This table collects calculated surface energy, ionisation energy and minimum direct gap for 9 films with (10-10) faces that contain arsenic, obtained with r2SCAN in the unnamed plane-wave code.

| crystal | crystal structure | film | surface energy (J/m²) | ionisation energy (eV) | minimum direct gap (eV) |
|---|---|---|---|---|---|
| AlAs(10-10) | wurtzite | 6.9 Å | 0.74 | 5.659 | 2.22 |
| Al3In3SbAs3P2(10-10) | P31m | 12.4 Å | 0.61 | 5.300 | 1.59 |
| GaAs(10-10) | wurtzite | 7.0 Å | 0.60 | 5.202 | 1.56 |
| In6SbAs3P2(10-10) | P31m | 19.3 Å | 0.56 | 5.090 | 0.88 |
| In6SbAs2P3(10-10) | P31m | 13.0 Å | 0.52 | 5.154 | 1.17 |
| InAs(10-10) | wurtzite | 11.2 Å | 0.50 | 5.097 | 0.89 |
| AlGaInAs3(10-10) | P6_3mc | 3.5 Å | 0.49 | 5.337 | 1.90 |
| Al3In3Sb2AsP3(10-10) | P31m | 12.6 Å | 0.33 | 4.872 | 1.41 |
| Zn6As3BrCl2(10-10) | P31m | 18.5 Å | 0.13 | 4.825 | 0.66 |

The minimum direct gap and the ionisation energy tend to rise together: a larger minimum direct gap usually goes with a higher ionisation energy. The tendency does not hold for Al3In3Sb2AsP3(10-10) and InAs(10-10). Although the minimum direct gap of Al3In3Sb2AsP3(10-10) is larger (1.41 eV against 0.89 eV), its ionisation energy is lower (4.872 eV against 5.097 eV). For the 4 crystals that contain aluminium, the mean minimum direct gap comes to 1.78 eV. The remaining crystals have a mean of 1.03 eV.